Calculated electron affinity and minimum direct gap across films that contain sulfur

The table below lists electron affinity and minimum direct gap for 6 films that contain sulfur, all calculated with LAK in VASP. Before these calculations, the crystal structures were relaxed with a different method, PBE.

```json
[
  {"crystal": "ZnS(10-10)", "crystal structure": "wurtzite", "film": "13.3 Å", "electron affinity (eV)": 3.39, "minimum direct gap (eV)": 3.01},
  {"crystal": "TaTlS3(010)", "crystal structure": "Pnma", "film": "7.1 Å", "electron affinity (eV)": 3.85, "minimum direct gap (eV)": 2.49},
  {"crystal": "LaBiS3(11-20)", "crystal structure": "P3m1", "film": "9.2 Å", "electron affinity (eV)": 3.02, "minimum direct gap (eV)": 2.45},
  {"crystal": "CuAgS(010)", "crystal structure": "Cmcm", "film": "6.8 Å", "electron affinity (eV)": 4.05, "minimum direct gap (eV)": 1.56},
  {"crystal": "CdHgTeS(11-20)", "crystal structure": "–", "film": "8 Å, Te at the surface", "electron affinity (eV)": 3.95, "minimum direct gap (eV)": 1.05},
  {"crystal": "PbS(110)", "crystal structure": "rock salt", "film": "10.6 Å", "electron affinity (eV)": 4.10, "minimum direct gap (eV)": 0.47}
]
```

The electron affinity runs from 3.02 eV for LaBiS3(11-20) up to 4.10 eV for PbS(110). The minimum direct gap and the electron affinity tend to move in opposite directions: where the minimum direct gap is larger, the electron affinity is mostly smaller.

Look at ZnS(10-10) and LaBiS3(11-20) to see that the rule is not strict: ZnS(10-10) has a larger minimum direct gap (3.01 eV against 2.45 eV), but a larger electron affinity (3.39 eV against 3.02 eV). Although TaTlS3(010) and LaBiS3(11-20) share nearly the same minimum direct gap, 2.49 eV and 2.45 eV, their electron affinities of 3.85 eV and 3.02 eV are clearly different.